### Computed distance to the site's neighbours and change in volume per atom of selected point defects in crystals that contain indium

The 12 point defects in crystals that contain indium in the following table were each treated with PET-OMat-S in UPET, and the table shows the calculated distance to the site's neighbours and change in volume per atom.

| crystal | crystal structure | defect | mean distance to neighbours (Å) | change in volume (%) |
|---|---|---|---|---|
| Ga2InAs3 | Cm | 25% Sn, +0.8% biaxial strain in the (10-10) plane | 2.68 | 4.1 |
| In5As2P3 | Cm | 16.7% Sn | 2.79 | 3.6 |
| Ga2InAsP2 | P3m1 | Se-doped, cell of 24 atoms | 2.67 | 2.2 |
| Al2GaInN4 | Cm | 12.5% Mg | 2.06 | 1.7 |
| AlIn5P6 | P-4m2 | Cd-doped, cell of 48 atoms | 2.57 | 1.0 |
| InSb | zinc blende | Te-doped, cell of 32 atoms | 3.00 | 1.0 |
| Sc3In | P6_3/mmc | 16.7% Pb | 3.22 | 0.4 |
| AlGaIn3N5 | R3m | Ge-doped, cell of 40 atoms | 1.97 | 0.4 |
| AlInO3 | R32 | 12.5% Sn | 2.13 | -0.1 |
| Sc2AlInN4 | I-4m2 | Ga-doped, cell of 32 atoms | 2.26 | -0.9 |
| In | bcc | Zn-doped, cell of 32 atoms | 3.10 | -1.0 |
| InN | zinc blende | Fe-doped, cell of 32 atoms | 2.01 | -1.6 |

No clear trend links the distance to the site's neighbours to the change in volume per atom in these results. The distance to the site's neighbours ranges from 1.97 Å for Ge-doped AlGaIn3N5 to 3.22 Å for Sc3In with 16.7% Pb. Of the crystals in the table, 4 contain nitrogen. Their mean distance to the site's neighbours is 2.07 Å, whereas that of the rest is 2.77 Å.